Calculated band gap and ionisation energy of films that contain oxygen

Below are band gap and ionisation energy of 7 films that contain oxygen. All values were calculated with r2SCAN+rVV10 in the unnamed code.

| crystal | crystal structure | film | band gap (eV) | ionisation energy (eV) |
|---|---|---|---|---|
| CaSnO3(11-20) | R-3 | 11.0 Å | 2.89 | 6.573 |
| SrNiO3(10-10) | P6_3mc | 18.5 Å | 1.60 | 4.494 |
| Mn2As2O7(110) | C2/m | 5.2 Å | 2.05 | 6.338 |
| MgVO3(010) | Cmcm | 10.1 Å | 1.58 | 5.204 |
| MgZnO2(11-20) | R3m | 6.5 Å | 2.35 | 5.659 |
| SrW2O6(010) | C2/m | 8.8 Å | 1.92 | 6.160 |
| AlInCu2O4(10-10) | P-3m1 | 13.5 Å | 0.61 | 4.836 |

The ionisation energy and the band gap tend to rise together: a higher ionisation energy mostly comes with a larger band gap. The trend fails for Mn2As2O7(110) against MgZnO2(11-20). Ionisation energy: 6.338 eV and 5.659 eV. Band gap: 2.05 eV and 2.35 eV. So Mn2As2O7(110) has the higher ionisation energy, yet its band gap is smaller. Of all crystals here, CaSnO3(11-20) has the highest ionisation energy and SrNiO3(10-10) the lowest.